Calculations with HSE06 in VASP gave the density and volume per atom shown here. The table contains 13 crystals that contain tellurium. The mean atomic mass was taken from the formula, not from the calculations.

| crystal | density (g/cm³) | volume per atom (Å³) | mean atomic mass (u) |
|---|---|---|---|
| AlGaTeS2 (Cc) | 3.69 | 25.949 | 58 |
| NbAu3Te3Se (R3m) | 7.80 | 30.485 | 143 |
| HgTe (wurtzite) | 7.69 | 35.442 | 164 |
| GaBiTeO6 (P312) | 7.23 | 12.822 | 56 |
| Ag2HgSiTeSe3 (Cm) | 6.14 | 27.334 | 101 |
| Ge4Te3Se (Cm) | 5.88 | 26.540 | 94 |
| MgAg2SnTe3S (Cc) | 5.18 | 31.015 | 97 |
| Ca2TeS (R-3m) | 3.61 | 27.572 | 60 |
| Ge3PbTe4 (Cm) | 6.57 | 29.564 | 117 |
| GaInCdTe4 (I-4) | 5.59 | 34.271 | 115 |
| InAgTeSe (Cc) | 5.73 | 31.100 | 107 |
| Ge3SnTe4 (R3m) | 6.02 | 29.219 | 106 |
| Bi2SbAs5Te6 (Pm) | 6.79 | 29.324 | 120 |

The largest volume per atom in the table belongs to HgTe, at 35.442 Å³. The smallest belongs to GaBiTeO6, at 12.822 Å³. A higher mean atomic mass tends to go with a larger volume per atom. The rule does not hold for every pair. Against the trend, the volume per atom of NbAu3Te3Se is smaller than that of GaInCdTe4, at 30.485 Å³ against 34.271 Å³. This holds although the mean atomic mass of NbAu3Te3Se is higher, at 143 u against 115 u. Whether all of these crystals can be produced is not settled by these calculations. Some are known only as computed structures.